Table of ionisation energy, band gap and electron affinity for films with (001) faces

The table lists the ionisation energy, band gap and electron affinity of 11 films with (001) faces, all calculated with r2SCAN in VASP. Before these calculations, all structures had been relaxed with PBEsol.

```
crystal        crystal structure                     film  ionisation energy (eV)  band gap (eV)  electron affinity (eV)
CO2(001)                P4_12_12                    4.2 Å                    9.66           5.97                     3.7
LiBr(001)                      –  14 Å, Li at the surface                    6.90           5.84                     1.1
KCl(001)               rock salt                   18.7 Å                    6.55           5.84                     0.7
Li2CO3(001)                 C2/c                   11.2 Å                    6.47           5.77                     0.7
NaBr(001)              rock salt                    5.9 Å                    6.83           5.22                     1.6
HfO2(001)               I4_1/amd                   10.5 Å                    6.16           4.16                     2.0
ZrO2(001)                      –   8 Å, Zr at the surface                    5.38           3.53                     1.9
NbInO4(001)                 P2/c                   10.3 Å                    7.03           3.18                     3.8
AlGaInN3(001)               P2_1                    9.8 Å                    6.34           2.04                     4.3
Si3Ge(001)                  P2/m          6.7 Å, H-capped                    4.76           1.27                     3.5
RuSe2(001)                  Pa-3                    8.9 Å                    5.08           0.77                     4.3
```

Where the band gap was larger, the electron affinity was usually smaller. One counterexample was CO2(001), whose band gap of 5.97 eV was larger than that of NaBr(001), at 5.22 eV. Its electron affinity, 3.7 eV, was nevertheless larger than the 1.6 eV found for NaBr(001).